The following table covers 8 crystals of space group P2/m that contain oxygen and gives their mean nearest-neighbour distance, density and formation energy as calculated with PBEsol in VASP. Calculations of this kind do not show whether all of these crystals can be made, and some of them exist only on paper.

\begin{tabular}{lrrr}
\hline
crystal & mean nearest-neighbour distance (Å) & density (g/cm³) & formation energy (eV/atom) \\
\hline
CrWMoO9 & 1.8459 & 4.6 & -1.80 \\
Cu2PdPtO4 & 1.9422 & 9.4 & -0.52 \\
TiRu3O8 & 1.9434 & 6.4 & -1.61 \\
CrNiPd2O4 & 1.9482 & 7.5 & -1.07 \\
Ir3WO8 & 1.9611 & 11.4 & -1.15 \\
HfW3O8 & 1.9840 & 10.4 & -2.26 \\
ZrNb3O8 & 2.0229 & 5.8 & -2.82 \\
Ca4SnPbO8 & 2.1933 & 5.5 & -2.46 \\
\hline
\end{tabular}

The mean nearest-neighbour distance ranges from 1.8459 Å for CrWMoO9 up to 2.1933 Å for Ca4SnPbO8. Crystals with a larger mean nearest-neighbour distance mostly have a lower formation energy.

One exception is CrNiPd2O4 compared with CrWMoO9. Its mean nearest-neighbour distance is larger (1.9482 Å against 1.8459 Å), while its formation energy is higher (-1.07 eV/atom against -1.80 eV/atom). The mean nearest-neighbour distance hardly separates Cu2PdPtO4 (1.9422 Å) from TiRu3O8 (1.9434 Å), while the formation energy does: -0.52 eV/atom against -1.61 eV/atom.